# Mean nearest-neighbour distance, density and band gap for a set of crystals that contain fluorine

The table lists the mean nearest-neighbour distance, density and band gap of 9 crystals that contain fluorine. All values were calculated with r2SCAN+D3(BJ) in VASP.

```
crystal           structure  mean nearest-neighbour distance (Å)  density (g/cm³)  band gap (eV)
TiP2O6F2              P-3m1                               1.5498            2.957            2.8
Li2MgZnF6            P4/mmm                               2.0896            3.050            4.1
Rb2GeF6               P-3m1                               2.0651            4.320            7.1
CsCdF3     cubic perovskite                               2.4215            5.611            4.1
CuF                  I4/mmm                               2.1450            5.990            0.0
SrPbF4               P4/nmm                               2.3241            6.454            4.6
AgF                  I4/mmm                               2.3698            6.972            0.0
HgF               rock salt                               2.5907           10.486            0.0
AuF                  I4/mmm                               2.4242           11.555            0.0
```

- The largest mean nearest-neighbour distance in the table belonged to HgF (2.5907 Å), the smallest to TiP2O6F2 (1.5498 Å).
- Where the mean nearest-neighbour distance was larger, the density was mostly higher too.
- An example that did not follow was CsCdF3 against SrPbF4. The mean nearest-neighbour distance was 2.4215 Å for CsCdF3 and 2.3241 Å for SrPbF4, yet the density of CsCdF3 (5.611 g/cm³) was lower than that of SrPbF4 (6.454 g/cm³).
- Although CsCdF3 and AuF were close in mean nearest-neighbour distance, at 2.4215 Å and 2.4242 Å, their densities of 5.611 g/cm³ and 11.555 g/cm³ were clearly apart.